We calculated the minimum optical phonon frequency, Poisson's ratio and longitudinal speed of sound of 8 crystals of space group Pmm2 with GFN1-xTB, using tblite 0.8.0, and the results are collected in the table. The mean atomic mass comes straight from the formula and is not an outcome of the calculations.

| crystal | min. optical phonon at Γ (cm⁻¹) | mean atomic mass (u) | Poisson's ratio | longitudinal speed of sound (km/s) |
|---|---|---|---|---|
| GaIn5BiP5 | 14.6 | 84.0 | 0.3623 | 4.2 |
| Si3Ge2SnC2 | 73.2 | 46.5 | 0.3287 | 6.1 |
| Al3BAsP3 | 53.2 | 32.4 | 0.3081 | 6.9 |
| Si5Ge6Sn | 43.0 | 57.9 | 0.2926 | 5.5 |
| HfTi3C2N2 | 136.7 | 46.8 | 0.2685 | 7.0 |
| Al3Ga3AsP5 | 59.6 | 43.3 | 0.2634 | 5.7 |
| Si3SnC4 | 143.9 | 31.4 | 0.2458 | 8.9 |
| B4SbAsP2 | 115.2 | 37.7 | 0.1882 | 8.0 |

The Poisson's ratio and the longitudinal speed of sound tend to run against each other. Where the Poisson's ratio is higher, the longitudinal speed of sound is mostly lower. One exception is Si3Ge2SnC2 compared with Si5Ge6Sn. Although the Poisson's ratio of Si3Ge2SnC2 is higher, at 0.3287 against 0.2926, its longitudinal speed of sound of 6.1 km/s is higher than the 5.5 km/s of Si5Ge6Sn.

The highest Poisson's ratio in the table belongs to GaIn5BiP5, at 0.3623, and the lowest to B4SbAsP2, at 0.1882. Averaged over the 3 crystals that contain arsenic, the Poisson's ratio comes to 0.2532. For the remaining crystals the mean is 0.2996.